## Table of density and volume per atom for crystals of two elements

Calculations with PBE in VASP 6.6.1 gave density and volume per atom for 9 crystals of two elements. The table collects the results. No calculation enters the mean atomic mass. It is fixed by the composition.

```
crystal           density (g/cm³)  mean atomic mass (u)  volume per atom (Å³)
Ta3N (P-3m1)                15.46                 139.2                 14.95
IrC (P4/nmm)                14.39                 102.1                 11.78
Hf3S5 (Pmmm)                 8.64                  87.0                 16.71
CuMo (rock salt)             8.57                  79.7                 15.45
MgI (WC type)                4.01                  75.6                 31.32
Si2Ge (I4/mmm)               4.33                  42.9                 16.46
Be4Se3 (C2)                  3.56                  39.0                 18.19
FeSi2 (P4/mmm)               4.95                  37.3                 12.52
Be4S (Cm)                    2.03                  13.6                 11.16
```

Crystals with a higher mean atomic mass mostly have a higher density as well. The rule has exceptions. The tendency fails for MgI and FeSi2. The mean atomic mass is 75.6 u for MgI and 37.3 u for FeSi2. The density is 4.01 g/cm³ for MgI and 4.95 g/cm³ for FeSi2, so that of MgI is lower. Density is mean atomic mass over volume per atom. The atoms of MgI are heavier than those of FeSi2. They also take up more room, 31.32 Å³ against 12.52 Å³. The larger volume makes MgI the less dense of the two. The density is highest for Ta3N (15.46 g/cm³). It is lowest for Be4S (2.03 g/cm³).